We calculated the work function and density of states near the Fermi level of 17 films with (111) faces with r2SCAN, using VASP 6.6.1. The values are collected below. The crystal structures were relaxed beforehand with PBEsol.

| crystal | crystal structure | film | work function (eV) | DOS within 0.2 eV of the Fermi level (states/eV per atom) |
|---|---|---|---|---|
| Au(111) | fcc | 14.1 Å | 5.2 | 0.27 |
| NiSi2(111) | fluorite | 12.4 Å | 4.6 | 0.28 |
| In4Au3Si2(111) | – | 11 Å, Si at the surface | 4.9 | 0.29 |
| Ga2Au(111) | antifluorite | 10.5 Å | 4.4 | 0.43 |
| CaCd3(111) | Cu3Au type | 7.9 Å | 3.4 | 0.50 |
| IrSn2(111) | fluorite | 7.3 Å | 4.6 | 0.50 |
| HfIr3(111) | Cu3Au type | 4.5 Å | 4.6 | 0.67 |
| FePd3(111) | Cu3Au type | 6.6 Å | 4.9 | 0.71 |
| Ti2Pt3Ir3(111) | – | 9 Å, Ir at the surface | 5.3 | 0.77 |
| Nb7Mo2(111) | – | 8 Å, Mo at the surface | 4.2 | 0.94 |
| Ta3Cu(111) | Cu3Au type | 7.0 Å | 4.7 | 0.95 |
| ScIr3(111) | Cu3Au type | 4.5 Å | 4.3 | 0.97 |
| TaRu3(111) | Cu3Au type | 8.9 Å | 4.7 | 0.98 |
| ZrHfIr6(111) | – | 9 Å, Zr at the surface | 4.8 | 1.04 |
| ScTiIr6(111) | – | 9 Å, Ti at the surface | 4.9 | 1.07 |
| Mg3Sc(111) | Cu3Au type | 5.2 Å | 3.9 | 1.20 |
| Pd(111) | fcc | 9.0 Å | 5.3 | 2.06 |

Knowing the density of states near the Fermi level of a crystal in this table says little about its work function.